The table covers 15 point defects in crystals that contain molybdenum. For each one it lists the change in volume per atom and density of states near the Fermi level, as calculated in GPAW with PBEsol.

```
crystal      crystal structure                                                            defect  change in volume (%)  DOS within 0.4 eV of the Fermi level (states/eV per atom)
Al5Mo3                    Pmmm                                                          8.33% Nb                 0.619                                                        0.6
WMo2                 CdI2 type                  25% Nb, +1.2% biaxial strain in the (0001) plane                 0.494                                                        0.6
WMoSi2Ge2                 P4mm                                        Cr-doped, cell of 24 atoms                -1.190                                                        0.2
MoGe2                   I4/mmm  W-doped, +1% biaxial strain in the (001) plane, cell of 27 atoms                 0.027                                                        0.3
WMo2C3                   P-6m2                                                          12.5% Nb                 0.806                                                        0.3
MoH                   P4_2/mmc                                                             25% F                11.935                                                        0.5
NiMoSi            half-Heusler                                                            25% Ga                 1.043                                                        1.1
Ti2NbAl12Mo               Pmmm                                        Ge-doped, cell of 32 atoms                -0.171                                                        0.3
Al10WMo                   P312                                        Hg-doped, cell of 36 atoms                 1.160                                                        0.2
MoP                    WC type                                         S-doped, cell of 36 atoms                -0.017                                                        0.4
AlNiCuMo                  P4mm                                                            25% Ag                 3.067                                                        0.6
WMoC2                     Pmm2                                                           6.25% P                 2.475                                                        0.2
NbWMo                     P3m1                                                          16.7% Ag                 0.518                                                        0.7
Mo3Ge                    Pm-3n                                                            25% Ga                 0.070                                                        0.5
Mo3Si                    Pm-3n                                                           16.7% W                 0.418                                                        0.4
```

If you look for a link between change in volume per atom and density of states near the Fermi level in these data, you will not find a clear one. If we sort the table by change in volume per atom, MoH with 25% F comes out on top with 11.935 % and Cr-doped WMoSi2Ge2 at the bottom with -1.190 %.